Table of density and lattice parameter a for crystals with the zinc-blende structure

For 16 crystals with the zinc-blende structure, the density and lattice parameter a were computed with SevenNet-0 using SevenNet, and the results are collected in the following table. No calculation is involved in the mean atomic mass, which is determined by the formula.

```
crystal  mean atomic mass (u)  density (g/cm³)  a (Å)
TiN                        31            4.206   4.61
MgTe                       76            3.655   6.51
CdSe                       96            5.303   6.21
NbN                        53            6.459   4.79
SiSn                       73            4.397   6.05
HgTe                      164            7.362   6.67
TiTe                       88            4.487   6.38
AgBr                       94            4.951   6.32
GaSi                       49            3.632   5.63
TeSe                      103            4.529   6.72
CdS                        72            4.574   5.94
TaGe                      127            8.622   5.80
ZnSe                       72            5.068   5.74
HgS                       116            7.117   6.01
ZrN                        53            5.623   4.99
ZnS                        49            3.996   5.45
```

The smallest lattice parameter a was calculated for TiN, 4.61 Å, whereas TeSe reaches the largest lattice parameter a in the set, 6.72 Å. The lattice parameters a roughly follow the mean atomic masses, with the larger lattice parameters a found mostly among the crystals of higher mean atomic mass.

A counterexample is TaGe, whose mean atomic mass (127 u) is higher than that of MgTe (76 u) but whose lattice parameter a (5.80 Å) is smaller than the value for MgTe (6.51 Å). For HgS and TiTe, the tendency is not followed either. HgS is found to have the higher mean atomic mass of the two (116 u and 88 u, respectively), whereas the lattice parameter a calculated for HgS (6.01 Å) is smaller than that calculated for TiTe (6.38 Å). The mean lattice parameter a is 4.80 Å among the 3 crystals that contain nitrogen and 6.11 Å among those that do not.